### Computed mean nearest-neighbour distance, maximum zone-centre phonon frequency without LO shift and density for a set of crystals of space group I4_1/amd

For 12 crystals of space group I4_1/amd, the mean nearest-neighbour distance, maximum zone-centre phonon frequency without LO shift and density were calculated with PET-OMAD-S in UPET 0.3.1. The results follow. The mean atomic mass follows directly from each formula and is not a calculated quantity.

| crystal | mean nearest-neighbour distance (Å) | mean atomic mass (u) | max. phonon at Γ, no LO shift (cm⁻¹) | density (g/cm³) |
|---|---|---|---|---|
| Bi | 3.22 | 209 | 74.4 | 10.73 |
| In | 3.03 | 115 | 123.1 | 7.20 |
| AlAg | 2.81 | 67 | 288.6 | 6.95 |
| Al2Mo | 2.61 | 50 | 387.3 | 5.59 |
| CaHfN2 | 2.21 | 62 | 545.4 | 8.13 |
| HfNbN2 | 2.20 | 75 | 563.2 | 11.38 |
| TiTaN2 | 2.13 | 64 | 582.1 | 10.75 |
| BaLi4N2 | 2.09 | 28 | 676.7 | 3.13 |
| TiO2 | 1.93 | 27 | 612.1 | 3.91 |
| LuAsO4 | 1.82 | 52 | 831.8 | 6.65 |
| VInO4 | 1.78 | 38 | 901.2 | 5.22 |
| InPO4 | 1.66 | 35 | 1028.6 | 5.24 |

A larger mean nearest-neighbour distance generally goes with a lower maximum zone-centre phonon frequency without LO shift. Compare BaLi4N2 and TiO2. The mean nearest-neighbour distance is larger for BaLi4N2 (2.09 Å) than for TiO2 (1.93 Å), while the maximum zone-centre phonon frequency without LO shift is higher for BaLi4N2 (676.7 cm⁻¹) than for TiO2 (612.1 cm⁻¹). The largest mean nearest-neighbour distance in the table belongs to Bi (3.22 Å), the smallest to InPO4 (1.66 Å).